This table collects calculated values for 12 crystals that contain tin. The properties shown are Fermi velocity and density of states near the Fermi level, and every value comes from LDA calculations in PySCF. Before these calculations, the crystal structures had been relaxed with PBEsol.

```
crystal     structure  mean Fermi velocity (×10⁵ m/s)  DOS within 0.2 eV of the Fermi level (states/eV per atom)
Si2Sn          I4/mmm                           12.57                                                       0.45
ScNi2Sn       Heusler                            3.69                                                       0.65
Si2Sn    antifluorite                           11.18                                                       0.57
LuNi2Sn       Heusler                            3.95                                                       0.65
SiSn        NiAs type                           10.60                                                       0.52
Si2Sn          P6/mmm                           11.24                                                       0.54
AuPdSn2         P-3m1                            9.85                                                       0.34
SnC           WC type                            8.61                                                       0.45
SnGeSiC          Pmm2                            8.82                                                       0.25
Ca2GaSn          Amm2                            4.34                                                       0.32
GeSn2C           Pmm2                            7.70                                                       0.31
SnAs        rock salt                           15.22                                                       0.31
```

It is natural to ask whether the Fermi velocity and the density of states near the Fermi level are linked. For the crystals in this table, there is no clear sign that they are. On average, the density of states near the Fermi level is 0.34 states/eV per atom for the 3 crystals that contain carbon and 0.48 states/eV per atom for all the others.